**A table of densities of states near the Fermi level for crystals of two elements**

This table gives calculated values of densities of states near the Fermi level for 10 crystals of two elements. The calculations were done with r2SCAN in VASP. The mean atomic mass in the table is not a result of the calculations. It follows directly from the chemical formula.

```
crystal    structure  DOS within 0.2 eV of the Fermi level (states/eV per atom)  mean atomic mass (u)
Al3Mo         P4/mmm                                                        0.4                 44.22
YFe2     cubic Laves                                                        1.1                 66.87
FePd3     Cu3Au type                                                        0.6                 93.78
NaSn3     Cu3Au type                                                        0.4                 94.78
Si3Pb2          C2/m                                                        0.1                 99.73
Ru4W            I4/m                                                        1.0                117.62
HfTe         WC type                                                        0.1                153.05
La2Hg       P6_3/mmc                                                        1.2                159.47
W6Mo             R-3                                                        0.4                171.28
Ta4W            I4/m                                                        1.0                181.53
```

If you compare the mean atomic mass with the density of states near the Fermi level, you will not find any clear pattern here.